# Calculated volume per atom and band gap of crystals that contain strontium

Calculated values of the volume per atom and band gap are presented for 6 crystals that contain strontium. The calculations were carried out with the unnamed code at the r2SCAN+rVV10 level. The mean atomic mass requires no calculation, as it is fixed by the chemical formula.

\begin{tabular}{lrrr}
\hline
crystal & volume per atom (Å³) & band gap (eV) & mean atomic mass (u) \\
\hline
SrMnBi2 (I4/mmm) & 29.843 & 0.00 & 140.1 \\
SrF2 (fluorite) & 15.965 & 7.52 & 41.9 \\
SrTiO3 (I4/mcm) & 11.823 & 2.33 & 36.7 \\
SrCaF4 (P4/nmm) & 14.593 & 7.60 & 33.9 \\
SrCaF4 (P4/mmm) & 14.595 & 7.52 & 33.9 \\
SrZrAl2O6 (R32) & 10.136 & 3.99 & 32.9 \\
\hline
\end{tabular}

In broad terms, the mean atomic mass tends to be higher where the volume per atom is larger. One exception is SrCaF4 (P4/mmm) relative to SrTiO3. The volume per atom is 14.595 Å³ for SrCaF4 (P4/mmm) and 11.823 Å³ for SrTiO3, but the mean atomic mass of SrCaF4 (P4/mmm), 33.9 u, is lower than the 36.7 u of SrTiO3. The volume per atom is largest for SrMnBi2, at 29.843 Å³, and smallest for SrZrAl2O6, at 10.136 Å³.